For 10 films that contain sulfur, the minimum direct gap, ionisation energy and electron affinity were calculated with r2SCAN, using the unnamed plane-wave code, and are given below. The calculations used structures previously relaxed with PBEsol.

| crystal | crystal structure | film | minimum direct gap (eV) | ionisation energy (eV) | electron affinity (eV) |
|---|---|---|---|---|---|
| ZnGa2S4(101) | I-42m | 13.9 Å | 2.446 | 6.6 | 4.1 |
| Zn2Cd2TeS3(11-20) | P3m1 | 6.1 Å | 2.289 | 5.8 | 3.5 |
| AlAgS2(11-20) | P3m1 | 12.2 Å | 1.966 | 6.0 | 4.1 |
| Li3PS4(100) | I-42m | 5.5 Å | 3.105 | 5.9 | 2.8 |
| Zn2Sn2SO5(001) | – | 12 Å, S at the surface | 0.686 | 6.2 | 5.6 |
| Sn3Te2S(10-10) | P-3m1 | 7.5 Å | 0.774 | 5.1 | 4.4 |
| MgZn4Se4S(11-20) | R3m | 8.0 Å | 2.708 | 6.1 | 3.4 |
| ReMoTe2S2(110) | Imm2 | 10.1 Å | 0.382 | 4.8 | 4.6 |
| CsAg3S2(100) | C2/m | 14.6 Å | 0.804 | 4.0 | 3.2 |
| ZnHgSeS(11-20) | R3m | 12.2 Å | 1.310 | 5.9 | 4.6 |

The calculated minimum direct gap was largest for Li3PS4(100) (3.105 eV) and smallest for ReMoTe2S2(110) (0.382 eV). In most cases, a larger minimum direct gap went with a smaller electron affinity. One counterexample was ZnGa2S4(101), whose minimum direct gap of 2.446 eV was larger than that of CsAg3S2(100), at 0.804 eV. Its electron affinity, 4.1 eV, was nevertheless larger than the 3.2 eV found for CsAg3S2(100).